## Overview of the calculated mean nearest-neighbour distance, minimum direct gap and electron affinity of films that contain lead

Calculations with PBEsol in the unnamed code were carried out for 9 films that contain lead. The resulting mean nearest-neighbour distance, minimum direct gap and electron affinity are summarized in the table.

```
crystal            crystal structure                    film  mean nearest-neighbour distance (Å)  minimum direct gap (eV)  electron affinity (eV)
CuPbAsO4(001)                    P-1                  15.0 Å                               1.8268                     1.73                   4.820
Pb3O4(100)                      Pbam                  13.6 Å                               2.2261                     1.46                   4.845
Pb5Te2Se2S(11-20)                R3m                   4.4 Å                               2.8200                     1.43                   3.404
Pb5TeSeS3(11-20)                 R3m                   8.6 Å                               2.7844                     1.17                   3.553
MgPbO3(11-20)                    R3c                   8.1 Å                               2.0577                     0.92                   6.013
PbSbS2Br(100)                   C2/m                  20.5 Å                               2.6698                     0.72                   4.253
Ge2PbSe3(001)                      –  9 Å, Ge at the surface                               2.8003                     0.60                   4.691
GePb2C(11-20)                    R3m                   4.0 Å                               2.3327                     0.50                   3.993
PbSnS2(10-10)                   R-3m                   5.9 Å                               2.6323                     0.48                   4.052
```

The electron affinity is largest for MgPbO3(11-20) (6.013 eV) and smallest for Pb5Te2Se2S(11-20) (3.404 eV). Across the table, a larger electron affinity mostly coincides with a smaller mean nearest-neighbour distance.

An exception to this tendency is provided by Ge2PbSe3(001) and GePb2C(11-20): Ge2PbSe3(001) has the larger electron affinity of the two (4.691 eV against 3.993 eV), yet its mean nearest-neighbour distance (2.8003 Å) is larger than that of GePb2C(11-20) (2.3327 Å). When the table is divided into the 3 crystals that contain oxygen and the others, mean electron affinities of 5.226 eV and 3.991 eV are found, respectively. The mean nearest-neighbour distance of CuPbAsO4(001) is 1.8268 Å, that of Pb3O4(100) is 2.2261 Å, although their electron affinities are close, at 4.820 eV and 4.845 eV.